Results for crystals of space group R-3m that contain nitrogen: lattice parameter a, density of states near the Fermi level and density

Below are calculated lattice parameter a, density of states near the Fermi level and density for 10 crystals of space group R-3m that contain nitrogen. The values come from r2SCAN+rVV10 calculations run in VASP. The mean atomic mass is not a result of the calculations. It follows from the formula.

```
crystal   a (Å)  DOS within 0.2 eV of the Fermi level (states/eV per atom)  mean atomic mass (u)  density (g/cm³)
Ca2N     3.5904                                                      0.267                 31.39              2.2
TiNb3N4  3.0712                                                      0.439                 47.83              7.6
TaV3N4   2.9640                                                      0.732                 48.73              8.8
TaNb4N5  3.1352                                                      0.471                 62.26              9.5
Sr2N     3.8274                                                      0.294                 63.08              3.6
Zr3TaN4  3.2044                                                      0.339                 63.83              9.1
TaNb3N4  3.1362                                                      0.455                 64.46              9.8
TaMo3N4  3.0573                                                      0.618                 65.60             10.6
Mo2N     2.8789                                                      0.536                 68.64              9.5
Ba2N     3.9807                                                      0.531                 96.22              4.6
```

- Across the table, the lattice parameter a largely falls as the density of states near the Fermi level rises.
- Ba2N has a higher density of states near the Fermi level than TiNb3N4, 0.531 states/eV per atom against 0.439 states/eV per atom, but a larger lattice parameter a, 3.9807 Å against 3.0712 Å. This runs against the trend.
- Mo2N and Ba2N have nearly the same density of states near the Fermi level (0.536 states/eV per atom and 0.531 states/eV per atom) but clearly different lattice parameters a (2.8789 Å and 3.9807 Å).